Here we have calculated the gap between filled and empty levels and maximum atomic spin moment for 7 point defects in crystals that contain sulfur, using HSE06 as the method and VASP as the program, and collected the results in a table. Before these calculations, the crystal structures had already been relaxed with a different method, r2SCAN.

```
crystal    crystal structure                      defect  gap between filled and empty levels (eV)  max. spin moment of an atom (μB)
ZnS                 wurtzite                    5.56% Cr                                      1.09                             3.604
Cu2HgSnS4              I-42m   V-doped, cell of 32 atoms                                      1.06                             1.270
In2S3                   R-3c  Ti-doped, cell of 40 atoms                                      0.93                             0.859
SnS2                   Fd-3m  Ru-doped, cell of 24 atoms                                      0.82                             1.502
Ag2SO3                P2_1/c  Ga-doped, cell of 48 atoms                                      0.65                             0.291
Mo2SeS3                    –              8.33% P, sheet                                      0.54                             0.190
MgIn4CdS8              F-43m                    12.5% Zn                                      0.00                             0.111
```

- As a rule of thumb for this table, a larger gap between filled and empty levels mostly comes with a larger maximum atomic spin moment, even if not every pair of crystals follows it.
- Not every pair follows the trend, however. V-doped Cu2HgSnS4 has a larger gap between filled and empty levels than Ru-doped SnS2, with 1.06 eV compared with 0.82 eV, but its maximum atomic spin moment of 1.270 μB is smaller than the 1.502 μB of Ru-doped SnS2.
- Reading down the column, we find that the maximum atomic spin moment is largest for ZnS with 5.56% Cr, at 3.604 μB, and smallest for MgIn4CdS8 with 12.5% Zn, at 0.111 μB.